Below are volume per atom and elastic constant C12 of 11 crystals of two elements, all computed with MACE-MPA-0 using MACE 0.3.16.

| crystal | structure | volume per atom (Å³) | C12 (GPa) |
|---|---|---|---|
| GeB4 | R-3m | 9.6 | 149.2 |
| Co3Cu | P4/mmm | 11.2 | 77.3 |
| Ni7Si4 | P-6m2 | 11.6 | 197.8 |
| YNi3 | Cu3Au type | 14.5 | 100.1 |
| SnC | P6_3mc | 16.1 | 108.3 |
| TaNb | CsCl type | 18.3 | 145.7 |
| Al2Au | antifluorite | 18.5 | 82.9 |
| MgTi | CsCl type | 19.2 | 68.0 |
| ScSb | rock salt | 25.6 | 23.4 |
| CdSe | wurtzite | 30.3 | 33.3 |
| SnTe | rock salt | 32.7 | 8.0 |

- Broadly, a crystal with a larger volume per atom has a lower elastic constant C12.
- An exception: TaNb has the larger volume per atom (18.3 Å³ against 11.2 Å³ for Co3Cu) but a higher elastic constant C12 (145.7 GPa against 77.3 GPa).
- With 32.7 Å³, SnTe tops the table in volume per atom. At the bottom is GeB4, with 9.6 Å³.